The table below lists the Debye temperature and volume per atom of 14 crystals that contain boron, all of which I calculated with PET-OMAD-S in UPET 0.3.1.

```
crystal     structure  elastic Debye temperature (K)  volume per atom (Å³)
TaV2B6           R-3m                          850.8                  8.19
TaAl2B6          R-3m                          753.4                  8.74
ScTi2B6          R-3m                         1135.5                  8.82
NbMoB4           Immm                          789.9                  8.85
Ta2MoB6          R-3m                          641.5                  8.90
Mg4AlInB12       Immm                          753.3                  9.56
TiVB2            C2/m                          921.3                  9.57
TiB         rock salt                          579.6                 11.31
LuBO3            R-3c                          319.1                 11.59
ScZr3B2C4        Amm2                          608.2                 11.60
Nb6BC3           Amm2                          593.0                 11.88
Nb3BC          Pmc2_1                          621.7                 11.97
AlB2SbAs2        P3m1                          417.1                 18.10
InBSb2            R3m                          219.2                 25.15
```

Crystals with a larger volume per atom mostly have a lower Debye temperature, though this is a tendency and not a strict rule. I noticed at least one case that does not fit. With 9.57 Å³, the volume per atom of TiVB2 is larger than the 8.74 Å³ of TaAl2B6, but the Debye temperature of TiVB2 is higher, at 921.3 K against 753.4 K. Likewise, Nb3BC has a larger volume per atom than TiB (11.97 Å³ and 11.31 Å³), while the Debye temperature I calculated for Nb3BC, 621.7 K, is higher than the 579.6 K I got for TiB. If I only take the 3 crystals that contain titanium, the mean Debye temperature is 878.8 K. The other crystals give a mean of 597.0 K. TaAl2B6 and ScTi2B6 have nearly the same volume per atom (8.74 Å³ and 8.82 Å³), but their Debye temperatures are clearly different, at 753.4 K and 1135.5 K. The Debye temperature ranges from 219.2 K for InBSb2 to 1135.5 K for ScTi2B6.